### Computed density, mean nearest-neighbour distance and minimum direct gap of selected crystals that contain zinc

Each row of the table is one of 10 crystals that contain zinc. The columns give the density, mean nearest-neighbour distance and minimum direct gap. All entries were obtained with AM05 in SIESTA 5.4.2.

| crystal | structure | density (g/cm³) | mean nearest-neighbour distance (Å) | minimum direct gap (eV) |
|---|---|---|---|---|
| KZnAs | P6_3mc | 3.397 | 2.734 | 0.170 |
| ZnBe3SeO3 | Pm | 4.161 | 1.740 | 0.684 |
| MgZnO2 | Pmc2_1 | 4.199 | 1.977 | 2.091 |
| ZnS | P6_3mc | 4.208 | 2.320 | 2.470 |
| Zn3Cd2S5 | R3m | 4.403 | 2.381 | 1.601 |
| Cu2ZnSnS4 | P-42c | 4.587 | 2.317 | 0.247 |
| LiZnSb | half-Heusler | 5.037 | 2.749 | 0.780 |
| ZnCdF4 | Cmmm | 5.306 | 2.055 | 3.236 |
| ZnO2 | Pa-3 | 5.570 | 1.690 | 2.429 |
| ZnPbF4 | Cmc2_1 | 6.753 | 2.099 | 4.819 |

Crystals with a higher density mostly have a larger minimum direct gap as well. Cu2ZnSnS4 does not fit this pattern when set beside MgZnO2. Its density is higher, 4.587 g/cm³ against 4.199 g/cm³. Its minimum direct gap is smaller, 0.247 eV against 2.091 eV. The tendency also fails for LiZnSb relative to ZnS. Here LiZnSb is the crystal with the higher density, 5.037 g/cm³ as opposed to 4.208 g/cm³. Its minimum direct gap, however, is smaller than that of ZnS, with 0.780 eV as opposed to 2.470 eV. No crystal in the table exceeds the minimum direct gap of ZnPbF4, which is 4.819 eV. None falls below that of KZnAs, which is 0.170 eV.